Values: mean nearest-neighbour distances of 9 crystals that contain rhodium, obtained from r2SCAN calculations run in VASP. Unlike the other columns, the mean atomic mass is fixed by the formula.

```json
[
  {"crystal": "RhRu (R-3m)", "mean nearest-neighbour distance (Å)": 2.675, "mean atomic mass (u)": 102.0},
  {"crystal": "CuRh (Cmmm)", "mean nearest-neighbour distance (Å)": 2.555, "mean atomic mass (u)": 83.2},
  {"crystal": "Rh3Ir (Cu3Au type)", "mean nearest-neighbour distance (Å)": 2.698, "mean atomic mass (u)": 125.2},
  {"crystal": "PtRh2Mo (Pmm2)", "mean nearest-neighbour distance (Å)": 2.684, "mean atomic mass (u)": 124.2},
  {"crystal": "La4Rh3 (I-43d)", "mean nearest-neighbour distance (Å)": 2.845, "mean atomic mass (u)": 123.5},
  {"crystal": "Rh2Sn (Pnma)", "mean nearest-neighbour distance (Å)": 2.659, "mean atomic mass (u)": 108.2},
  {"crystal": "Al4CuRh (C2/m)", "mean nearest-neighbour distance (Å)": 2.612, "mean atomic mass (u)": 45.7},
  {"crystal": "RhRu (P4/mmm)", "mean nearest-neighbour distance (Å)": 2.670, "mean atomic mass (u)": 102.0},
  {"crystal": "Ca4RhIrO8 (C2/m)", "mean nearest-neighbour distance (Å)": 2.075, "mean atomic mass (u)": 41.7}
]
```

In most pairs of crystals, the one with the larger mean nearest-neighbour distance also has the higher mean atomic mass. The trend fails for RhRu (R-3m) against Rh2Sn. With the larger mean nearest-neighbour distance (2.675 Å against 2.659 Å), RhRu (R-3m) has the lower mean atomic mass (102.0 u against 108.2 u). At the extremes of mean nearest-neighbour distance stand La4Rh3 with 2.845 Å and Ca4RhIrO8 with 2.075 Å.